# Films with (10-10) faces compared by ionisation energy, surface energy and band gap

The table below lists 14 films with (10-10) faces with their ionisation energy, surface energy and band gap, all of them calculated with r2SCAN in VASP.

\begin{tabular}{lrrrrr}
\hline
crystal & crystal structure & film & ionisation energy (eV) & surface energy (J/m²) & band gap (eV) \\
\hline
AcN(10-10) & wurtzite & 14.7 Å & 1.810 & 0.78 & 0.2 \\
Mg3Se2S(10-10) & P-3m1 & 6.6 Å & 4.421 & 1.06 & 1.2 \\
AlInCu2O4(10-10) & P-3m1 & 5.3 Å & 4.979 & 0.74 & 0.9 \\
InN(10-10) & wurtzite & 12.2 Å & 5.222 & 1.44 & 0.3 \\
Al2GaB3N6(10-10) & P31m & 8.6 Å & 5.319 & 1.01 & 3.1 \\
ZnS(10-10) & P6\_3mc & 10.9 Å & 5.336 & 0.90 & 1.5 \\
YAuO2(10-10) & P6\_3/mmc & 12.2 Å & 5.626 & 0.81 & 3.0 \\
MgO(10-10) & wurtzite & 5.7 Å & 5.788 & 1.47 & 3.5 \\
CdSe(10-10) & wurtzite & 3.8 Å & 5.830 & 0.29 & 2.1 \\
CdS(10-10) & NiAs type & 6.6 Å & 5.913 & 0.54 & 1.3 \\
Mg3Zn2CdO6(10-10) & P31m & 10.0 Å & 6.053 & 1.31 & 2.2 \\
MgTe(10-10) & wurtzite & 15.8 Å & 6.071 & 0.35 & 3.1 \\
CsICl2(10-10) & R-3m & 7.2 Å & 6.170 & 0.12 & 2.5 \\
CsCaBr3(10-10) & P6\_3/mmc & 6.7 Å & 6.420 & 0.09 & 5.1 \\
\hline
\end{tabular}

There is a tendency here: where the ionisation energy is higher, the band gap is usually larger too. An exception is CdS(10-10): its ionisation energy is higher than that of Al2GaB3N6(10-10) (5.913 eV against 5.319 eV), yet its band gap is smaller (1.3 eV against 3.1 eV). The ionisation energy of InN(10-10) is 5.222 eV and that of Al2GaB3N6(10-10) is 5.319 eV, about the same. Their band gaps, though, come out quite different: 0.3 eV and 3.1 eV. If you run down the column, CsCaBr3(10-10) has the largest band gap at 5.1 eV, and AcN(10-10) has the smallest at 0.2 eV. The 3 crystals that contain nitrogen have a mean band gap of 1.2 eV, while the others average 2.4 eV.